Below are the maximum shift of a host atom, outward shift of the neighbours and defect formation energy of 13 point defects in crystals that contain lithium. They were calculated with UPET, using PET-MAD-S 1.6.

| crystal | crystal structure | defect | max. shift of a host atom (Å) | mean outward shift of neighbours (Å) | defect formation energy (eV) |
|---|---|---|---|---|---|
| LiAg3O2 | Ibam | Li vacancy, cell of 23 atoms | 0.3 | 0.2 | 3.6 |
| LiMg2Pt | R-3m | Mg-on-Li antisite, +2% biaxial strain in the (111) plane, cell of 32 atoms | 0.1 | 0.1 | 0.3 |
| LiSbTe2 | R-3m | Li vacancy, −1% biaxial strain in the (0001) plane, cell of 27 atoms | 0.1 | 0.0 | 1.5 |
| Li2ZrRh4Bi | R-3m | Li-on-Rh antisite (14-fold site), cell of 32 atoms | 0.1 | 0.0 | 0.1 |
| CaLiMg2 | P4/mmm | Li-on-Mg antisite, cell of 32 atoms | 0.1 | 0.0 | 0.1 |
| Li3Ga2 | R-3m | Ga-on-Li antisite (next to 8 Ga and 6 Li), cell of 35 atoms | 0.1 | 0.0 | 0.4 |
| LiIn | CsCl type | Li-on-In antisite, cell of 32 atoms | 0.0 | 0.0 | -0.6 |
| LiRh | WC type | Rh vacancy, cell of 35 atoms | 0.0 | 0.0 | 1.4 |
| Li3Cd | Fm-3m | Cd-on-Li antisite (next to 8 Li), cell of 32 atoms | 0.0 | 0.0 | 0.5 |
| Li | R-3m | Li vacancy (site 2 of 2), cell of 47 atoms | 0.0 | 0.0 | 0.6 |
| LiHg3 | P6_3/mmc | Li-on-Hg antisite, cell of 24 atoms | 0.4 | -0.1 | -0.9 |
| Li2AlPd | F-43m | Li vacancy (next to 4 Al and 4 Li), cell of 63 atoms | 0.3 | -0.1 | 0.9 |
| LiScSn | half-Heusler | Sn vacancy, cell of 23 atoms | 0.3 | -0.3 | 3.4 |

The highest defect formation energy was found for the Li vacancy in LiAg3O2, at 3.6 eV. The lowest defect formation energy belonged to the Li-on-Hg antisite in LiHg3, at -0.9 eV. Comparing defect formation energy with maximum shift of a host atom for these crystals gave no clear tendency in either direction.

The pure elements served as the reservoir for exchanged atoms, and the defects were neutral.